Minimum direct gap and formation energy in crystals that contain oxygen, computed values

Below are 11 crystals that contain oxygen. We calculated their minimum direct gap and formation energy with PBE, using Quantum ESPRESSO. Note the difference: the mean atomic mass is not computed. It is fixed by the formula.

```
crystal      structure  mean atomic mass (u)  minimum direct gap (eV)  formation energy (eV/atom)
Sc4GeO8           C2/m                    29                      3.5                     −3.0018
La2BeSnO6          R-3                    50                      3.8                     −2.5933
MgO        zinc blende                    20                      3.5                     −2.5916
Ca4ZnO5         I4/mmm                    31                      2.7                     −2.5716
Mg4HfGeO8         P3m1                    34                      3.4                     −2.5357
TiGeO4          I4_1md                    31                      1.4                     −2.2676
Cd2SiGeO6           R3                    42                      1.9                     −1.6760
BaMgSe2O7         Ama2                    39                      0.4                     −1.4833
SnO2            C222_1                    50                      2.1                     −1.2662
Ba3MgP2O        P4/mmm                    73                      0.7                     −1.2421
Na3AuO2           R-3c                    50                      2.3                     −1.0060
```

The minimum direct gap spans from 0.4 eV for BaMgSe2O7 to 3.8 eV for La2BeSnO6. Crystals with a higher formation energy tend to have a smaller minimum direct gap.

Not all crystals follow it. Na3AuO2 has a higher formation energy than TiGeO4, −1.0060 eV/atom versus −2.2676 eV/atom. Its minimum direct gap, however, is larger: 2.3 eV versus 1.4 eV. Similar formation energy does not mean similar minimum direct gap. SnO2 has −1.2662 eV/atom and Ba3MgP2O has −1.2421 eV/atom. But the minimum direct gap is 2.1 eV for SnO2 and 0.7 eV for Ba3MgP2O.